# Band gaps of crystals that contain magnesium

Calculated values of band gaps are reported here for 21 crystals that contain magnesium. They were obtained with GPAW 26.7.0 at the PBEsol level. Prior to these calculations, the geometries were optimised with LDA. The mean atomic mass requires no calculation, being determined by the composition of each crystal.

```
crystal,mean atomic mass (u),band gap (eV)
MgZnCu (Imma),51.1,0.0
MgMn2Se4 (spinel),64.3,0.0
MgSn (Pmmn),71.5,0.0
MgAg2Pt2Pb (Imm2),139.6,0.0
MgCuAg (Imma),65.2,0.0
MgZn3Sn2Se6 (P31m),77.6,0.2
Mg6ZnCdSe8 (Cmmm),59.7,0.3
MgHgSe2 (R3m),95.7,0.3
MgZn3Pb2Se6 (P31m),92.4,0.5
MgZn2CdO4 (P3m1),41.4,0.6
MgSn2O4 (C2/m),46.5,0.6
MgZn2O3 (Cm),33.8,1.4
MgZnO2 (P3m1),30.4,1.7
Mg6ZnCdO8 (Cmmm),28.2,1.9
Mg3SeS2 (P-3m1),36.0,2.0
Mg3CdSe3S (R3m),56.8,2.1
MgVPO6 (Cm),22.5,2.2
Mg2SeS (P3m1),39.9,2.7
Mg5ZnO6 (P-3m1),23.6,3.7
ScAlMgO4 (Imma),22.9,4.2
CaMgSi2O6 (C2/c),21.7,5.3
```

A mean band gap of 2.4 eV is found for the 9 crystals that contain oxygen, and a mean of 0.7 eV for all others. As a rule, though not in every case, the mean atomic mass is lower for crystals whose band gap is larger. A comparison of MgZn3Pb2Se6 and MgZnCu runs against this tendency. MgZn3Pb2Se6 has the larger band gap of the two (0.5 eV against 0.0 eV), while its mean atomic mass (92.4 u) is higher than that of MgZnCu (51.1 u).